Here we turn to 16 point defects in crystals that contain yttrium. Their gap between filled and empty levels and defect formation energy, as listed in the table, come from calculations with PBE performed in CP2K 2026.2.

```
crystal,crystal structure,defect,gap between filled and empty levels (eV),defect formation energy (eV)
LaY2ScO6,R3,"Sc-on-Y antisite (site 2 of 2), cell of 40 atoms",4.25,-0.13
LaYO3,P3m1,"Y-on-La antisite (site 2 of 3), cell of 45 atoms",3.91,-0.55
La2LuYO6,P3m1,"O vacancy (next to 3 La and 1 Y), cell of 29 atoms",0.75,6.45
YSc2InN4,I-4m2,"Sc-on-In antisite, cell of 32 atoms",0.65,-4.59
YHSe,P-6m2,"Se vacancy, cell of 23 atoms",0.63,4.13
YAl2N3,P-3m1,"N-on-Al antisite, cell of 24 atoms",0.48,9.10
Y3Sc4InN8,Pm,"Y-on-Sc antisite (site 3 of 4), cell of 32 atoms",0.47,0.48
YAuO2,P6_3/mmc,"Y-on-Au antisite, −1.5% biaxial strain in the (0001) plane, cell of 32 atoms",0.02,-2.60
Y2Sc3AlN6,C2/m,"N interstitial, cell of 37 atoms",0.00,2.13
YMgAuPb,I-4m2,"Au-on-Pb antisite, −1% biaxial strain in the (001) plane, cell of 32 atoms",0.00,-1.37
YScAlN3,P3m1,"N vacancy (next to 3 Sc and 3 Y), cell of 23 atoms",0.00,3.87
YSc2N3,P-3m1,"Y-on-Sc antisite (site 2 of 3), cell of 36 atoms",0.00,0.69
YAuSn,half-Heusler,"Sn-on-Au antisite, cell of 24 atoms",0.00,3.06
LaYNb2O8,C2,"La interstitial, cell of 25 atoms",0.00,4.12
YScInN3,Pmmm,"Y interstitial, cell of 25 atoms",0.00,6.28
Y3ZnTlP4,P-43m,"Zn vacancy, cell of 35 atoms",0.00,2.75
```

- The defect formation energy ranges from −4.59 eV for the Sc-on-In antisite in YSc2InN4 to 9.10 eV for the N-on-Al antisite in YAl2N3.
- In this set, knowing the defect formation energy of a crystal says little about its gap between filled and empty levels.
- A mean defect formation energy of 5.03 eV holds for the 3 crystals that contain aluminium, and one of 1.44 eV for all other entries.

Defect energies in this section are for neutral defects, with atoms exchanged with the pure elements.